Sheets that contain bismuth: calculated ionisation energy, band gap and electron affinity

Calculated values of ionisation energy, band gap and electron affinity are given below for 8 sheets that contain bismuth. All were obtained with HSE06+D3(BJ) in VASP. The geometries were taken from an earlier relaxation with PBE+D3(BJ).

| crystal | form | ionisation energy (eV) | band gap (eV) | electron affinity (eV) |
|---|---|---|---|---|
| BiSbBr6 | single layer | 7.35 | 3.299 | 4.1 |
| Bi2Te3 | 2 layers | 5.20 | 0.877 | 4.3 |
| Bi2Se2S | parallel, Se over S | 5.93 | 0.951 | 5.0 |
| BiSb3Te6 | 2 layers | 4.91 | 0.660 | 4.2 |
| Bi3SbTe6 | 2 layers | 5.12 | 0.785 | 4.3 |
| BiSbS3 | 2 layers | 6.07 | 1.068 | 5.0 |
| BiI3 | 2 layers | 6.96 | 3.139 | 3.8 |
| Bi2S3 | turned 180°, S over S | 6.69 | 1.564 | 5.1 |

Values of the electron affinity range from 3.8 eV for BiI3 to 5.1 eV for Bi2S3. The electron affinity and the ionisation energy do not appear to be related in any clear way here. A mean electron affinity of 5.0 eV is obtained for the 3 crystals that contain sulfur, compared with 4.1 eV for the rest.